**Values of Poisson's ratio, effective hole mass and elastic constant C44 in a set of crystals of space group P4/mmm that contain oxygen**

All entries in the table come from PBE calculations in VASP 6.6.1 and give the Poisson's ratio, effective hole mass and elastic constant C44 of 8 crystals of space group P4/mmm that contain oxygen.

```
crystal    Poisson's ratio  hole mass (mₑ)  C44 (GPa)
Ba2TaGaO6           0.2347           1.397       99.2
Sr2ZrSnO6           0.2510           1.374       76.8
BaCaHf2O6           0.2624           1.261       69.0
SrHfAl2O6           0.2239           0.843      141.6
SrZrAl2O6           0.2206           0.800      142.2
SrTiAl2O6           0.2363           0.627      113.1
TaAlPb2O6           0.2556           0.504      105.1
ZrTiPb2O6           0.2818           0.465       76.8
```

Across the table, a higher elastic constant C44 generally occurs with a lower Poisson's ratio. Exceptions exist. One is SrTiAl2O6, whose elastic constant C44 of 113.1 GPa is higher than the 99.2 GPa of Ba2TaGaO6, while its Poisson's ratio of 0.2363 is higher than the 0.2347 of Ba2TaGaO6. Down the group, the elastic constant C44 does not change in one direction: SrTiAl2O6 113.1 GPa, SrZrAl2O6 142.2 GPa, SrHfAl2O6 141.6 GPa.